We calculated the change in volume per atom and distance to the site's neighbours of 9 point defects in crystals that contain silicon. The method was PBE. The calculations ran in VASP.

```
crystal   crystal structure                                                             defect  change in volume (%)  mean distance to neighbours (Å)
SiC                    Imm2                  12.5% N, +2.25% biaxial strain in the (110) plane                -0.831                             1.96
WMoSi4               P4/mmm                                          V-doped, cell of 24 atoms                -0.755                             2.59
SiC7                  P-42m  Ge-doped, −1% biaxial strain in the (001) plane, cell of 32 atoms                 0.498                             1.81
Co3NiSi8               Cmmm                                                           12.5% Ge                 2.172                             2.37
WSi2                 I4/mmm                                         Mo-doped, cell of 27 atoms                -0.072                             2.63
Nb4FeSi              P4/mcc                                         Sn-doped, cell of 24 atoms                 2.867                             2.79
Si3C                  P-4m2                                                           8.33% Al                 0.347                             2.35
Si5Ge6Sn              P-4m2                                                             10% Al                 0.918                             2.48
Si3SnO8                Immm                                         Ga-doped, cell of 48 atoms                 1.976                             1.98
```

The distance to the site's neighbours ranges from 1.81 Å for Ge-doped SiC7 to 2.79 Å for Sn-doped Nb4FeSi. Compare the change in volume per atom with the distance to the site's neighbours. No clear pattern appears. Take the 3 crystals that contain carbon. Their distances to the site's neighbours average 2.04 Å. The remaining crystals average 2.47 Å.